Calculated substitution energy, change in volume per atom and distance to the site's neighbours of gold-doped crystals

Below are the substitution energy, change in volume per atom and distance to the site's neighbours for 12 gold-doped crystals. I obtained every value from MACE-MPA-0 calculations run in MACE 0.3.16.

<table>
<tr><th>crystal</th><th>crystal structure</th><th>defect</th><th>substitution energy (eV)</th><th>change in volume (%)</th><th>mean distance to neighbours (Å)</th></tr>
<tr><td>Al3NiCuPt</td><td>R3m</td><td>Au-doped, cell of 24 atoms</td><td>-0.254</td><td>2.258</td><td>2.8354</td></tr>
<tr><td>GeTe</td><td>R3m</td><td>Au-doped, cell of 32 atoms</td><td>0.306</td><td>0.817</td><td>3.1619</td></tr>
<tr><td>Fe3Ni13</td><td>P-6m2</td><td>Au-doped, cell of 48 atoms</td><td>0.665</td><td>1.462</td><td>2.5885</td></tr>
<tr><td>AlCu6Ir</td><td>P4/mmm</td><td>Au-doped, cell of 32 atoms</td><td>-0.506</td><td>0.973</td><td>2.6625</td></tr>
<tr><td>Pd2Si</td><td>antifluorite</td><td>Au-doped, cell of 24 atoms</td><td>1.090</td><td>0.914</td><td>2.5282</td></tr>
<tr><td>Al2Ni3Cu3</td><td>P-4m2</td><td>Au-doped, cell of 32 atoms</td><td>0.563</td><td>1.997</td><td>2.6370</td></tr>
<tr><td>TaCo2</td><td>cubic Laves</td><td>Au-doped, cell of 24 atoms</td><td>1.185</td><td>2.466</td><td>2.4994</td></tr>
<tr><td>CoSi</td><td>P2_13</td><td>Au-doped, cell of 32 atoms</td><td>2.980</td><td>2.709</td><td>2.6298</td></tr>
<tr><td>SrAl2GaSi</td><td>P-3m1</td><td>Au-doped, cell of 40 atoms</td><td>-0.698</td><td>-0.120</td><td>2.5738</td></tr>
<tr><td>MgScGaO4</td><td>R3m</td><td>Au-doped, cell of 28 atoms</td><td>7.023</td><td>2.842</td><td>2.2560</td></tr>
<tr><td>Th3Tl5</td><td>Cmcm</td><td>Au-doped, cell of 32 atoms</td><td>-0.761</td><td>-0.728</td><td>3.2590</td></tr>
<tr><td>Y2O3</td><td>Ia-3</td><td>Au-doped, cell of 40 atoms</td><td>10.013</td><td>-0.141</td><td>2.3427</td></tr>
</table>

The distance to the site's neighbours ranges from 2.2560 Å for Au-doped MgScGaO4 to 3.2590 Å for Au-doped Th3Tl5. As far as I can see, the distance to the site's neighbours tends to run against the substitution energy: where the substitution energy is higher, the distance to the site's neighbours is usually smaller. The trend does not hold for Au-doped GeTe and Au-doped SrAl2GaSi. Although the substitution energy of Au-doped GeTe is higher (0.306 eV compared with -0.698 eV), its distance to the site's neighbours of 3.1619 Å is larger than the 2.5738 Å of Au-doped SrAl2GaSi.

For the defects, which are neutral, I give energies for atoms exchanged with the pure elements.